The values of lattice parameter a and formation energy in this table are calculated, not measured. They come from PBEsol runs in GPAW for 15 crystals of space group Im-3.

```
crystal     a (Å)  formation energy (eV/atom)
Al12W      7.5459                       -0.07
LaRu4As12  8.4991                       -0.51
LaOs4P12   8.0690                       -0.71
TiGa12     7.6243                       -0.13
TaAl12     7.6194                       -0.05
YOs4P12    8.0416                       -0.66
Ga12Mo     7.5604                       -0.10
LaRu4Sb12  9.2502                       -0.38
NbAl12     7.6187                       -0.08
TiAl12     7.5988                       -0.07
NbGa12     7.6331                       -0.11
LaRu4P12   8.0369                       -0.78
CeRu4Sb12  9.2326                       -0.35
Ga12W      7.5715                       -0.04
Al12Mo     7.5413                       -0.11
```

Of all entries, Ga12W shows the highest formation energy (-0.04 eV/atom). The lowest formation energy belongs to LaRu4P12 (-0.78 eV/atom). Sorting by lattice parameter a roughly sorts by formation energy in the opposite direction. The match is not exact. TaAl12 has a larger lattice parameter a than Al12Mo, at 7.6194 Å against 7.5413 Å. Yet its formation energy is higher, at -0.05 eV/atom against -0.11 eV/atom. Likewise, LaRu4Sb12 has a larger lattice parameter a than LaRu4P12, at 9.2502 Å compared with 8.0369 Å. Its formation energy of -0.38 eV/atom is nevertheless higher than the -0.78 eV/atom of LaRu4P12. The mean formation energy is -0.72 eV/atom for the 3 crystals that contain phosphorus. It is -0.17 eV/atom for the remaining ones. LaRu4P12 -0.78 eV/atom, LaRu4As12 -0.51 eV/atom, LaRu4Sb12 -0.38 eV/atom: one element is replaced by the one below it in the same group. The formation energy goes up every time.